# Computed densities of states near the Fermi level for a set of crystals of space group Cm that contain carbon

The densities of states near the Fermi level in this table belong to 12 crystals of space group Cm that contain carbon and result from calculations with PBE in GPAW 26.7.0. All calculations use geometries relaxed beforehand with PBEsol. Unlike the other columns, the mean atomic mass comes from the chemical formula, not from a calculation.

```
crystal,DOS within 0.2 eV of the Fermi level (states/eV per atom),mean atomic mass (u)
GePb4C,0.34,152
Ta3Nb2C5,0.81,79
Hf2SiC3,0.34,70
TaNb3V2C3,0.40,66
Si3Ge2PbC2,0.25,58
Si3SnPbC3,0.24,56
TaSi3Ge2C2,0.25,54
SiSn2C3,0.24,50
Si3Ge2SnC2,0.24,47
Si3GeSnC3,0.06,39
SiGe2C3,0.22,35
Si4GeC,0.07,33
```

Ta3Nb2C5 has the highest density of states near the Fermi level in the table, 0.81 states/eV per atom, and Si3GeSnC3 has the lowest, 0.06 states/eV per atom. In general, a higher mean atomic mass goes with a higher density of states near the Fermi level in this table. Compare GePb4C and TaNb3V2C3: the mean atomic mass is 152 u for GePb4C and 66 u for TaNb3V2C3, while the density of states near the Fermi level is 0.34 states/eV per atom and 0.40 states/eV per atom. So GePb4C has the higher mean atomic mass but a lower density of states near the Fermi level. If you average the density of states near the Fermi level over the 9 crystals that contain silicon, you get 0.21 states/eV per atom. For the remaining crystals you get 0.52 states/eV per atom.